Calculations with rev-vdW-DF2 in VASP gave the formation energy and volume per atom shown here. The set covers 18 crystals that contain selenium.

```
crystal	formation energy (eV/atom)	volume per atom (Å³)
Ga3InTe2SeS (Cm)	-0.39	28.4
Sn4TeSe2S (Pm)	-0.44	28.2
In8SeS7 (R3m)	-0.58	27.2
GaSb3Te2SeS3 (Cm)	-0.28	26.6
HfSeS (P6_3mc)	-1.34	23.4
W3MoTe4Se4 (Cm)	-0.33	23.3
MoSnSe4 (P-3m1)	-0.29	22.8
PtSn2Se2S4 (P-3m1)	-0.42	22.3
PdWSe4 (P2/m)	-0.21	21.2
ZrTiSeS3 (P3m1)	-1.47	21.2
W3MoTe3SeS4 (Pm)	-0.58	21.1
PtMoSe4 (P-3m1)	-0.34	21.1
TaMo3Se8 (Imm2)	-0.71	20.8
TiReMo2Se8 (P-6m2)	-0.61	20.8
Ge2SeS3 (P3m1)	-0.27	20.6
Re2Mo2Se7S (Cm)	-0.47	20.1
NbW2Mo3Se6S6 (P-62m)	-0.87	19.3
Fe3Se2S (P4/nmm)	-0.40	17.3
```

The volume per atom is largest for Ga3InTe2SeS and smallest for Fe3Se2S. The two values are 28.4 Å³ and 17.3 Å³. Plotted against the formation energy, the volume per atom shows no clear pattern. Group 1: the 5 crystals that contain tellurium, mean volume per atom 25.5 Å³. Group 2: all others, mean volume per atom 21.4 Å³.